Density and minimum direct gap of crystals that contain lanthanum

We calculated the density and minimum direct gap of 12 crystals that contain lanthanum with r2SCAN in the unnamed plane-wave code. The table gives the values.

<table>
<tr><th>crystal</th><th>structure</th><th>density (g/cm³)</th><th>minimum direct gap (eV)</th></tr>
<tr><td>KLaHf2O6</td><td>Amm2</td><td>7.548</td><td>4.28</td></tr>
<tr><td>LaTiAlPbO6</td><td>F-43m</td><td>7.460</td><td>3.06</td></tr>
<tr><td>La2AlBiO6</td><td>Fm-3m</td><td>7.382</td><td>1.40</td></tr>
<tr><td>LaSc2BiO6</td><td>R32</td><td>6.714</td><td>2.25</td></tr>
<tr><td>LaTaSe4</td><td>Cmc2_1</td><td>6.603</td><td>0.30</td></tr>
<tr><td>KLaSn2O6</td><td>P4/mmm</td><td>6.346</td><td>2.86</td></tr>
<tr><td>La2YScO6</td><td>P2_1/c</td><td>5.898</td><td>4.78</td></tr>
<tr><td>LaScO3</td><td>I4/mcm</td><td>5.839</td><td>3.75</td></tr>
<tr><td>LaN</td><td>wurtzite</td><td>5.793</td><td>1.75</td></tr>
<tr><td>LaAgSO</td><td>P3m1</td><td>5.527</td><td>0.33</td></tr>
<tr><td>NaLaZr2O6</td><td>Cmmm</td><td>5.365</td><td>3.55</td></tr>
<tr><td>K2La2Si3O10</td><td>I4/mmm</td><td>5.084</td><td>4.13</td></tr>
</table>

Within this set, knowing the density of a crystal said little about its minimum direct gap. For LaScO3 and LaN, the density was almost the same (5.839 g/cm³ and 5.793 g/cm³), while the minimum direct gap was clearly different (3.75 eV and 1.75 eV).